**Calculated Poisson's ratio and Young's modulus for crystals of space group Cmmm that contain oxygen**

Below you will find 10 crystals of space group Cmmm that contain oxygen, each with its Poisson's ratio and Young's modulus as calculated in MACE 0.3.16 with MACE-MPA-0. These calculations say nothing about whether every one of these crystals can be synthesised, and some exist only on paper.

```
crystal     Poisson's ratio  Young's modulus (GPa)
ZrSi3O8                0.24                 385.35
SiGeSn2O8              0.26                 293.68
La3Al2FeO9             0.25                 270.18
ZrHf3O8                0.29                 255.55
Mg5ZnO6                0.22                 254.32
ScAsO4                 0.27                 235.35
Hf2TiNbO8              0.32                 218.57
NbAsO4                 0.30                 167.43
NaSrSn2O6              0.26                 148.19
LaWO4                  0.35                 132.49
```

The Young's modulus ranges from 132.49 GPa for LaWO4 up to 385.35 GPa for ZrSi3O8. There is a tendency for a higher Poisson's ratio to go with a lower Young's modulus. It is a tendency, not a strict rule. The tendency does not hold for SiGeSn2O8 and Mg5ZnO6. Although SiGeSn2O8 has a higher Poisson's ratio (0.26 against 0.22), its Young's modulus (293.68 GPa) is higher than that of Mg5ZnO6 (254.32 GPa).